Point defects in crystals that contain zinc: calculated distance to the site's neighbours, change in volume per atom and substitution energy

The following table reports the distance to the site's neighbours, change in volume per atom and substitution energy of 8 point defects in crystals that contain zinc. All values were computed at the PET-OMat-S level with UPET 0.3.1.

```
crystal      crystal structure                      defect  mean distance to neighbours (Å)  change in volume (%)  substitution energy (eV)
ZnBeO2                   I-42d  Au-doped, cell of 40 atoms                           2.2368                   1.6                     4.482
MgZnCd2S2O2               Amm2  Cl-doped, cell of 32 atoms                           2.4417                   1.8                    -0.081
Li6ZnCd                   R-3m  Au-doped, cell of 32 atoms                           2.9265                  -1.6                    -1.238
Zn2BeCd3S6                P3m1  Ag-doped, cell of 36 atoms                           2.5004                  -0.5                     1.404
ZnCd2Te2Se                P3m1   N-doped, cell of 24 atoms                           2.2225                  -4.7                     3.221
LaZnHg2                Heusler  In-doped, cell of 32 atoms                           3.2416                   1.1                    -0.610
Zn4SeS3                   Amm2   P-doped, cell of 32 atoms                           2.2881                  -0.4                     1.633
Zn2CdS3                     R3   N-doped, cell of 24 atoms                           2.0421                  -3.1                     3.009
```

- The highest substitution energy in the table is that of Au-doped ZnBeO2, at 4.482 eV, whereas Au-doped Li6ZnCd, at -1.238 eV, has the lowest.
- Crystals with a larger distance to the site's neighbours tend to have a lower substitution energy.
- Not all crystals follow this pattern. The distance to the site's neighbours is larger for Au-doped ZnBeO2 (2.2368 Å) than for N-doped Zn2CdS3 (2.0421 Å), whereas the substitution energy of Au-doped ZnBeO2 (4.482 eV) is higher than that of N-doped Zn2CdS3 (3.009 eV).

Each defect is taken to be neutral, and the energies refer to atoms added or removed by exchange with the pure elements.